# Minimum direct gaps for a set of crystals that contain zirconium

Using GPAW at the PBEsol level, we obtained the minimum direct gaps of 7 crystals that contain zirconium, as listed below. Prior to these calculations, all structures were relaxed with LDA. From the formula alone, the mean atomic mass is fixed, so it is not a computed result.

```
crystal                    minimum direct gap (eV)  mean atomic mass (u)
ZrTiPb2O6 (P4mm)                              2.75                    65
ZrTiPb2O6 (Amm2)                              2.14                    65
BaZr2PbO6 (Pmm2)                              3.58                    62
ZrHfO4 (I4_1/a)                               4.18                    56
BaZrO3 (cubic perovskite)                     3.34                    55
ZrO2 (fluorite)                               3.81                    41
ZrTi3O8 (P2/m)                                2.10                    30
```

In the present data, minimum direct gap and mean atomic mass vary largely independently of each other. Separating the 3 crystals that contain titanium from the rest gives mean minimum direct gaps of 2.33 eV and 3.73 eV, respectively. Although their minimum direct gaps are almost equal, 2.14 eV for ZrTiPb2O6 (Amm2) and 2.10 eV for ZrTi3O8, the mean atomic masses differ markedly: 65 u against 30 u.